**Worked example: volume per atom and density of states near the Fermi level of crystals that contain cadmium**

Consider 18 crystals that contain cadmium. For each of them, volume per atom and density of states near the Fermi level were calculated with LDA, using VASP 6.6.1, and the results are collected in the table.

| crystal | volume per atom (Å³) | DOS within 0.2 eV of the Fermi level (states/eV per atom) |
|---|---|---|
| MgSc4Al2Cd (R-3m) | 19.53 | 0.721 |
| ScCd (CsCl type) | 20.38 | 1.100 |
| CdFeSb2S2 (Pm) | 19.74 | 0.629 |
| LiCdAu2Pd4 (Pmmm) | 15.01 | 0.411 |
| CdAg3 (I4/mmm) | 16.71 | 0.262 |
| Cd3Sn2TeSe4 (I4mm) | 24.26 | 0.152 |
| CdHgO2 (P4/mmm) | 13.26 | 0.169 |
| NaCdSi (P4/nmm) | 21.61 | 0.377 |
| ZnCdPF (P-6m2) | 17.70 | 0.097 |
| MgCdTeSe (P4/mmm) | 23.50 | 0.162 |
| YCd (CsCl type) | 24.23 | 1.213 |
| CdHgO2 (P4/nmm) | 13.26 | 0.131 |
| CaCdSb (P-62m) | 25.69 | 0.508 |
| CdPd (CsCl type) | 16.15 | 0.393 |
| LiCdAu2Rh4 (Pmmm) | 14.61 | 1.446 |
| LaCd2Ru2B (P4/mmm) | 17.57 | 0.640 |
| CdGeN2 (P3m1) | 13.24 | 0.116 |
| Mg3Cd (Cu3Au type) | 20.41 | 0.404 |

Within this table, volume per atom and density of states near the Fermi level show no clear relation. Reading down the column, CaCdSb has the largest volume per atom, 25.69 Å³, and CdGeN2 the smallest, 13.24 Å³. For ScCd the volume per atom is 20.38 Å³, for Mg3Cd it is 20.41 Å³, nearly equal. Their density of states near the Fermi level, however, is 1.100 states/eV per atom and 0.404 states/eV per atom respectively.